Computed formation energy, density and lattice parameter a of crystals with the antifluorite structure

The table lists 19 crystals with the antifluorite structure with their formation energy, density and lattice parameter a, calculated with MACE-MPA-0 in MACE. The mean atomic mass needs no calculation beyond the formula itself.

<table>
<tr><th>crystal</th><th>mean atomic mass (u)</th><th>formation energy (eV/atom)</th><th>density (g/cm³)</th><th>a (Å)</th></tr>
<tr><td>Rh2Sb</td><td>109.19</td><td>-0.339</td><td>9.9</td><td>6.025</td></tr>
<tr><td>Ir2P</td><td>138.47</td><td>-0.412</td><td>16.1</td><td>5.550</td></tr>
<tr><td>Al2Au</td><td>83.64</td><td>-0.431</td><td>7.5</td><td>6.060</td></tr>
<tr><td>Ag2O</td><td>77.25</td><td>0.034</td><td>8.1</td><td>5.760</td></tr>
<tr><td>Be2Sn</td><td>45.58</td><td>0.541</td><td>4.8</td><td>5.731</td></tr>
<tr><td>Hf2Ni</td><td>138.56</td><td>0.010</td><td>11.6</td><td>6.206</td></tr>
<tr><td>Ga2Pt</td><td>111.51</td><td>-0.604</td><td>10.2</td><td>6.008</td></tr>
<tr><td>In2Sn</td><td>116.12</td><td>0.056</td><td>6.0</td><td>7.295</td></tr>
<tr><td>Mg2Pt</td><td>81.23</td><td>-0.630</td><td>6.6</td><td>6.256</td></tr>
<tr><td>Ca2Ge</td><td>50.93</td><td>-0.606</td><td>2.8</td><td>7.149</td></tr>
<tr><td>V2Co</td><td>53.61</td><td>0.341</td><td>6.3</td><td>5.539</td></tr>
<tr><td>Ir2N</td><td>132.82</td><td>1.343</td><td>18.4</td><td>5.240</td></tr>
<tr><td>Ag2Sn</td><td>111.48</td><td>0.122</td><td>7.8</td><td>6.571</td></tr>
<tr><td>Ga2Cu</td><td>67.66</td><td>-0.108</td><td>6.7</td><td>5.854</td></tr>
<tr><td>In2Pt</td><td>141.57</td><td>-0.498</td><td>10.4</td><td>6.478</td></tr>
<tr><td>Li2O</td><td>9.96</td><td>-1.912</td><td>2.0</td><td>4.663</td></tr>
<tr><td>Na2S</td><td>26.01</td><td>-1.086</td><td>1.8</td><td>6.580</td></tr>
<tr><td>Ti2Ni</td><td>51.48</td><td>0.032</td><td>5.3</td><td>5.796</td></tr>
<tr><td>Na2O</td><td>20.66</td><td>-1.305</td><td>2.4</td><td>5.590</td></tr>
</table>

The largest lattice parameter a belongs to In2Sn, at 7.295 Å. The smallest belongs to Li2O, at 4.663 Å. No clear link between lattice parameter a and mean atomic mass can be seen in these values.

The 3 crystals that contain oxygen have a mean lattice parameter a of 5.338 Å, the others one of 6.146 Å. The lattice parameter a is 6.571 Å for Ag2Sn and 6.580 Å for Na2S, nearly the same. The mean atomic mass, however, is 111.48 u for Ag2Sn and 26.01 u for Na2S.